Crystals of space group P-3m1: calculated band gaps

For 13 crystals of space group P-3m1, we calculated the band gaps with PW91, using GPAW. The results are collected in the table below. All structures used here were relaxed beforehand with PBEsol. The mean atomic mass in the table is not a result of the calculations but follows directly from the formula.

```
crystal	band gap (eV)	mean atomic mass (u)
Hf2SnO6	2.686	63.5
NaLi2F3	7.535	15.6
YSc2N3	0.000	36.8
Lu2O3	3.929	79.6
GaIn3Cu4O8	0.410	49.8
Zr4Al2CN	0.000	55.6
ZrMoCN	0.000	53.3
LiFeS2	0.000	31.7
Li2CuI3	1.526	76.4
WMo2N3	0.000	69.6
LuF3	6.751	58.0
Li2CuBr3	1.820	52.9
CdCu2SnO4	0.000	52.8
```

No systematic connection between the band gap and the mean atomic mass is apparent in these results.